Listed here are 8 films that contain fluorine together with their mean nearest-neighbour distance and surface energy, which were obtained from SevenNet-0+D3(BJ) calculations in SevenNet 0.13.0.

| crystal | crystal structure | film | mean nearest-neighbour distance (Å) | surface energy (J/m²) |
|---|---|---|---|---|
| CaF2(311) | fluorite | 11.4 Å | 2.25 | 1.172 |
| ZrNF(110) | half-Heusler | 7.3 Å | 2.08 | 0.817 |
| LaTeF(100) | P4/nmm | 8.5 Å | 2.63 | 0.805 |
| LaOF(110) | half-Heusler | 4.1 Å | 2.29 | 0.737 |
| LiInF4(010) | Pbcn | 5.9 Å | 1.94 | 0.522 |
| BaIF(100) | P4/nmm | 6.9 Å | 2.91 | 0.404 |
| BaNiF6(11-20) | R-3m | 3.7 Å | 1.93 | 0.362 |
| RbF(001) | rock salt | 11.5 Å | 2.80 | 0.276 |

Across the table, the mean nearest-neighbour distance ranges from 1.93 Å for BaNiF6(11-20) to 2.91 Å for BaIF(100). Comparing the surface energy with the mean nearest-neighbour distance across the table reveals no systematic trend. Despite nearly equal surface energy (0.817 J/m² for ZrNF(110), 0.805 J/m² for LaTeF(100)), these two crystals differ clearly in mean nearest-neighbour distance (2.08 Å and 2.63 Å).